The table below lists the band gap and maximum atomic spin moment of 7 films that contain manganese, calculated with r2SCAN in VASP.

| crystal | crystal structure | film | band gap (eV) | max. spin moment of an atom (μB) |
|---|---|---|---|---|
| MnSeO3(100) | Pnma | 9.0 Å | 1.97 | 4.58 |
| MnPt(110) | P4/mmm | 10.1 Å | 0.00 | 4.28 |
| MnAl12(001) | Im-3 | 3.7 Å | 0.00 | 3.29 |
| MnZnS2(11-20) | P3m1 | 7.7 Å | 1.59 | 4.42 |
| V2Mn2O7(010) | C2/m | 8.5 Å | 0.86 | 4.39 |
| MnRhSb(110) | half-Heusler | 10.6 Å | 0.00 | 4.18 |
| MnZn4Se5(11-20) | R3m | 8.2 Å | 1.64 | 4.45 |

In most cases, the crystals with the larger maximum atomic spin moment also showed the larger band gap.